Calculated densities of states near the Fermi level of crystals that contain sulfur

We calculated the densities of states near the Fermi level for 14 crystals that contain sulfur using LDA in SIESTA, and the results are gathered in the table. The geometries used here come from an earlier relaxation with PBE+D3(BJ), not with the method that produced the tabulated values. The mean atomic mass in the table is taken from the formula, not from the calculations.

| crystal | structure | mean atomic mass (u) | DOS within 0.2 eV of the Fermi level (states/eV per atom) |
|---|---|---|---|
| NbW2Se3S3 | Cm | 88.2 | 0.35 |
| Hf3Te2Se2S2 | C2/m | 112.5 | 0.16 |
| Zr2TeS3 | P3m1 | 67.7 | 0.45 |
| ZrHfTe2S2 | Pm | 98.2 | 0.22 |
| NbVS4 | P-6m2 | 45.3 | 0.81 |
| ReWSe2S2 | R3m | 98.7 | 0.54 |
| VReS4 | P-6m2 | 60.9 | 0.81 |
| Ni2TeS | R3m | 69.3 | 0.60 |
| VSnS4 | P-6m2 | 49.6 | 0.63 |
| HfTeS | P3m1 | 112.7 | 0.24 |
| TaBiS4 | P-6m2 | 86.4 | 0.75 |
| Pt2Te2SeS | P3m1 | 126.1 | 0.31 |
| VMoTe2S2 | P3m1 | 77.7 | 0.37 |
| Re2Se3S | P3m1 | 106.9 | 0.72 |

By and large, the density of states near the Fermi level and the mean atomic mass move in opposite directions here: where the density of states near the Fermi level is higher, the mean atomic mass is usually lower. Re2Se3S runs against this trend. Its density of states near the Fermi level is higher than that of VMoTe2S2 (0.72 states/eV per atom against 0.37 states/eV per atom), yet its mean atomic mass is higher (106.9 u against 77.7 u). Averaged over the 3 crystals that contain hafnium, the density of states near the Fermi level is 0.21 states/eV per atom, compared with 0.58 states/eV per atom for the rest.